# Computed mean nearest-neighbour distance and formation energy for a set of crystals that contain zinc

In this example we consider 13 crystals that contain zinc. For each of them the mean nearest-neighbour distance and formation energy were calculated at the PET-OMat-S level using UPET, and the results are collected in the following table.

| crystal | mean nearest-neighbour distance (Å) | formation energy (eV/atom) |
|---|---|---|
| ZnFeSn8 (C222) | 2.714 | 0.0337 |
| Zn4Se3S (Pm-3m) | 2.660 | −0.4106 |
| ZnCu2Ge (Heusler) | 2.624 | 0.0950 |
| ZnCdHgSe3 (C222_1) | 2.599 | −0.4933 |
| Zn3Te2Se (P3m1) | 2.579 | −0.5332 |
| ZnCu5 (P-3m1) | 2.557 | −0.0149 |
| MgZnSe2 (Pmc2_1) | 2.512 | −0.9715 |
| Y2ZnSnS6 (P-6m2) | 2.504 | −1.1158 |
| Zn5HgSe6 (Pm) | 2.498 | −0.6121 |
| CdZnS2 (Cm) | 2.415 | −0.7204 |
| Zn2HgS3 (I-4m2) | 2.403 | −0.5708 |
| Zn5Se2S3 (R3m) | 2.381 | −0.7641 |
| Mn2ZnS4 (spinel) | 2.335 | −0.6268 |

Of the crystals in the table, ZnCu2Ge has the highest formation energy, 0.0950 eV/atom, and Y2ZnSnS6 has the lowest, −1.1158 eV/atom. In most cases, a crystal whose mean nearest-neighbour distance is larger also has a formation energy that is higher. Not every crystal fits this picture. For MgZnSe2 the mean nearest-neighbour distance is 2.512 Å, which is larger than the 2.403 Å of Zn2HgS3, but for Zn2HgS3 the formation energy is −0.5708 eV/atom, and that of MgZnSe2, −0.9715 eV/atom, is lower. For Y2ZnSnS6 the mean nearest-neighbour distance is 2.504 Å and for Zn5HgSe6 it is 2.498 Å, almost the same value. The formation energy, on the other hand, is −1.1158 eV/atom for Y2ZnSnS6 and −0.6121 eV/atom for Zn5HgSe6.